Listed below are 13 crystals of three elements with their band gap and formation energy. These are calculated values, obtained with r2SCAN+D3(BJ) in VASP.

| crystal | band gap (eV) | formation energy (eV/atom) |
|---|---|---|
| ScNbF8 (Amm2) | 4.6 | -3.6518 |
| MgTiO3 (P4mm) | 3.4 | -3.0429 |
| Zn2SO4 (P2/c) | 3.1 | -1.3326 |
| Nb2WS6 (P-6m2) | 0.0 | -1.1478 |
| Hf4Te7S (P3m1) | 0.0 | -1.0897 |
| Ba2AuP (Heusler) | 0.9 | -1.0677 |
| Ta4Se5S3 (Cm) | 0.0 | -1.0569 |
| Al2PN (Pmc2_1) | 1.0 | -1.0219 |
| MoSeS (C2/m) | 1.0 | -0.9036 |
| NbTeS (R3m) | 0.0 | -0.8787 |
| ZnSeCl (P2_1/m) | 0.0 | -0.8288 |
| ScB5N6 (P-6m2) | 0.0 | -0.1748 |
| ZnGeN2 (P-6m2) | 0.0 | 0.6134 |

The formation energy and the band gap tend to move in opposite directions: crystals with a higher formation energy mostly show a smaller band gap. This does not hold for MoSeS and Nb2WS6. The formation energy of MoSeS is higher, at -0.9036 eV/atom against -1.1478 eV/atom, but its band gap is larger, at 1.0 eV against 0.0 eV. A further exception concerns Al2PN and Hf4Te7S: Al2PN has the higher formation energy of the two (-1.0219 eV/atom against -1.0897 eV/atom), yet its band gap is larger than that of Hf4Te7S (1.0 eV against 0.0 eV). The 3 crystals that contain nitrogen have a mean formation energy of -0.1944 eV/atom, the others one of -1.5000 eV/atom.